Listed here are surface energy, mean nearest-neighbour distance, electron affinity and minimum direct gap for 11 films with (11-20) faces that contain oxygen. They were obtained from calculations with the unnamed plane-wave code at the r2SCAN+rVV10 level.

| crystal | crystal structure | film | surface energy (J/m²) | mean nearest-neighbour distance (Å) | electron affinity (eV) | minimum direct gap (eV) |
|---|---|---|---|---|---|---|
| SrTa2O6(11-20) | P-31m | 10.6 Å | 1.2 | 1.9717 | 3.34 | 4.704 |
| ZrGe2O6(11-20) | P-31m | 9.8 Å | 1.6 | 1.8686 | 3.67 | 4.208 |
| LiNbO3(11-20) | R3c | 5.1 Å | 1.2 | 1.8513 | 2.56 | 4.044 |
| LiTaO3(11-20) | R3c | 10.4 Å | 1.6 | 1.8872 | 3.25 | 4.004 |
| LaY3O6(11-20) | P3m1 | 7.4 Å | 1.5 | 2.1984 | 1.22 | 3.291 |
| CaSnO3(11-20) | R-3 | 8.3 Å | 1.5 | 2.0725 | 3.86 | 2.675 |
| MgZnO2(11-20) | R3m | 6.5 Å | 1.5 | 1.8984 | 3.31 | 2.348 |
| InGaZnO4(11-20) | R3m | 5.0 Å | 1.5 | 1.9288 | 4.42 | 1.591 |
| NaBiO3(11-20) | R-3 | 5.6 Å | 0.9 | 2.0787 | 5.45 | 1.454 |
| Y2ZnNiO6(11-20) | R-3 | 8.1 Å | 1.6 | 1.9365 | 5.90 | 0.729 |
| InCuO2(11-20) | P6_3/mmc | 8.4 Å | 1.2 | 1.8924 | 4.05 | 0.465 |

- At the upper end of the electron affinity range is Y2ZnNiO6(11-20) with 5.90 eV. At the lower end is LaY3O6(11-20) with 1.22 eV.
- The minimum direct gap and the electron affinity broadly move in opposite directions: a larger minimum direct gap usually comes with a smaller electron affinity.
- SrTa2O6(11-20) and LaY3O6(11-20) do not follow this tendency. SrTa2O6(11-20) has the larger minimum direct gap (4.704 eV against 3.291 eV), but its electron affinity (3.34 eV) is larger than that of LaY3O6(11-20) (1.22 eV).
- A mean electron affinity of 4.54 eV is found for the 3 crystals that contain zinc, and one of 3.42 eV for the rest.